# Results for crystals of space group Cmmm: density of states near the Fermi level and maximum atomic spin moment

For each of 7 crystals of space group Cmmm, the table gives density of states near the Fermi level and maximum atomic spin moment. Values are results of MS2 calculations carried out with VASP. Structures were taken from a prior relaxation with PBEsol.

```
crystal  DOS within 0.2 eV of the Fermi level (states/eV per atom)  max. spin moment of an atom (μB)
TiTaO4                                                         0.4                               0.5
NbVO4                                                          0.3                               1.7
VSnS4                                                          0.3                               1.3
NbVSe4                                                         0.5                               1.4
TaVO4                                                          0.3                               1.8
TiVO4                                                          0.5                               1.0
FeCo                                                           0.5                               2.6
```

Within this set, the maximum atomic spin moment does not follow the density of states near the Fermi level in any evident way. In this table the maximum atomic spin moment is largest for FeCo and smallest for TiTaO4, with values of 2.6 μB and 0.5 μB.